**Calculated work function and surface energy of films that contain nickel**

The table lists work function and surface energy for 14 films that contain nickel. All values were calculated with PBE in VASP 6.6.1.

<table>
<tr><th>crystal</th><th>crystal structure</th><th>film</th><th>work function (eV)</th><th>surface energy (J/m²)</th></tr>
<tr><td>TiNiSi(001)</td><td>Pnma</td><td>7.0 Å</td><td>3.93</td><td>2.6</td></tr>
<tr><td>NiPt(11-20)</td><td>R-3m</td><td>8.1 Å</td><td>4.95</td><td>2.0</td></tr>
<tr><td>Ni3Pd2(001)</td><td>C2/m</td><td>10.9 Å</td><td>4.84</td><td>1.8</td></tr>
<tr><td>Ni6MoSi6(10-11)</td><td>P6/mmm</td><td>7.4 Å</td><td>4.90</td><td>1.7</td></tr>
<tr><td>Al3CoNiPt(110)</td><td>P4mm</td><td>4.1 Å</td><td>4.81</td><td>1.7</td></tr>
<tr><td>AlNiCu(010)</td><td>Cm</td><td>5.5 Å</td><td>4.31</td><td>1.6</td></tr>
<tr><td>NiGe(010)</td><td>Pnma</td><td>5.1 Å</td><td>4.44</td><td>1.4</td></tr>
<tr><td>NiPdSiGe(100)</td><td>Pmn2_1</td><td>6.8 Å</td><td>4.47</td><td>1.3</td></tr>
<tr><td>Ni2AgAu(010)</td><td>C2/m</td><td>4.2 Å</td><td>4.66</td><td>1.2</td></tr>
<tr><td>Al5Ni2Cu3(110)</td><td>P4/mmm</td><td>4.2 Å</td><td>4.64</td><td>1.2</td></tr>
<tr><td>La2InNi2(101)</td><td>P4/mbm</td><td>3.5 Å</td><td>2.54</td><td>1.0</td></tr>
<tr><td>NiRuSi4(101)</td><td>P4/mmm</td><td>12.8 Å</td><td>4.96</td><td>1.0</td></tr>
<tr><td>NiSb(10-10)</td><td>NiAs type</td><td>13.8 Å</td><td>4.53</td><td>0.8</td></tr>
<tr><td>ZnNiSn2(10-10)</td><td>P-3m1</td><td>7.3 Å</td><td>4.22</td><td>0.8</td></tr>
</table>

In this table, the work function does not follow the surface energy in any clear way.